# Table of maximum zone-centre phonon frequency without LO shift, minimum optical phonon frequency and volume per atom for crystals of two elements

Each of the 8 crystals of two elements in the table has its maximum zone-centre phonon frequency without LO shift, minimum optical phonon frequency and volume per atom from a calculation with WC, run in SIESTA 5.4.2.

| crystal | structure | max. phonon at Γ, no LO shift (cm⁻¹) | min. optical phonon at Γ (cm⁻¹) | volume per atom (Å³) |
|---|---|---|---|---|
| Na2O | Pn-3m | 438.42 | -28.49 | 20.813 |
| AlAs | wurtzite | 358.33 | 67.75 | 23.288 |
| LuH2 | fluorite | 1237.32 | 1019.82 | 10.118 |
| CuAu3 | Cu3Au type | 190.14 | 95.29 | 15.847 |
| TiAl3 | Cu3Au type | 355.26 | 261.64 | 15.525 |
| Na3Sb | P6_3/mmc | 204.76 | 50.32 | 29.341 |
| Li2O | antifluorite | 538.32 | 426.11 | 8.335 |
| LiAl | Fd-3m | 389.43 | 279.88 | 16.013 |

- Of all entries, Na3Sb shows the largest volume per atom and Li2O the smallest volume per atom.
- Crystals with a higher minimum optical phonon frequency mostly have a smaller volume per atom.
- The tendency does not hold for AlAs and Na2O. The minimum optical phonon frequency of AlAs is higher (67.75 cm⁻¹ against -28.49 cm⁻¹), but its volume per atom is larger (23.288 Å³ against 20.813 Å³).

A negative value in the frequency column is an imaginary frequency by convention. It indicates that this form of the structure is not stable.